Calculated values of formation energy, volume per atom and density for crystals of space group P4/m

Using r2SCAN in VASP, we calculated the formation energy, volume per atom and density of 9 crystals of space group P4/m, which the table below summarizes.

<table>
<tr><th>crystal</th><th>formation energy (eV/atom)</th><th>volume per atom (Å³)</th><th>density (g/cm³)</th></tr>
<tr><td>LaLuB4C4</td><td>-0.52</td><td>10.7</td><td>6.3</td></tr>
<tr><td>Al5Ni4Cu</td><td>-0.62</td><td>11.9</td><td>6.0</td></tr>
<tr><td>Li2BiSbO6</td><td>-1.44</td><td>12.0</td><td>6.1</td></tr>
<tr><td>HfNb5B4</td><td>-0.67</td><td>12.9</td><td>8.8</td></tr>
<tr><td>LuYAl4C4</td><td>0.05</td><td>15.0</td><td>4.6</td></tr>
<tr><td>HfTi5Si4</td><td>-0.79</td><td>15.6</td><td>5.6</td></tr>
<tr><td>HfTi5Ge4</td><td>-0.70</td><td>16.5</td><td>7.1</td></tr>
<tr><td>HfTi5Sn4</td><td>-0.29</td><td>19.8</td><td>7.5</td></tr>
<tr><td>Ga4In3AgS8</td><td>-0.66</td><td>22.6</td><td>4.5</td></tr>
</table>

The largest volume per atom in the set belongs to Ga4In3AgS8, at 22.6 Å³, while LaLuB4C4 has the smallest volume per atom, at 10.7 Å³. Ordering the crystals by volume per atom does not produce a recognizable trend in the density. Density equals the mean atomic mass divided by the volume per atom. With mass in u and volume in Å³, multiplying by 1.6605 gives g/cm³. Going down the group (HfTi5Si4 15.6 Å³, HfTi5Ge4 16.5 Å³, HfTi5Sn4 19.8 Å³), the volume per atom increases at every step.